We calculated the onset of strong absorption and effective electron mass for 8 crystals that contain tin and collected the results in the table below. The method was PBEsol, and the program was GPAW 26.7.0.

\begin{tabular}{lrrr}
\hline
crystal & structure & onset of absorption above 10 per μm (eV) & electron mass (mₑ) \\
\hline
LaTaSn2O6 & Fm-3m & 2.5 & 0.26 \\
SiSn6O8 & F-43m & 2.8 & 0.45 \\
ZrSnPb2O6 & P4/mmm & 3.4 & 0.27 \\
SrSnO3 & I4/mcm & 3.4 & 0.29 \\
HfSnPb2O6 & P4/mmm & 3.4 & 0.27 \\
Si5SnN8 & Pm & 4.2 & 0.52 \\
Mg2SiSnAs4 & I-4 & 1.8 & 0.10 \\
ZnSnP2 & I-42d & 1.8 & 0.07 \\
\hline
\end{tabular}

Next we compared the onset of strong absorption with the effective electron mass. Crystals with a higher onset of strong absorption mostly had a larger effective electron mass as well, though not in every case. The trend breaks for ZrSnPb2O6 and SiSn6O8. Although the onset of strong absorption of ZrSnPb2O6 is higher (3.4 eV, compared with 2.8 eV for SiSn6O8), the effective electron mass of ZrSnPb2O6 is smaller (0.27 mₑ, compared with 0.45 mₑ).

Whether all of these crystals can be made was not something these calculations revealed. Some of them are found only on paper.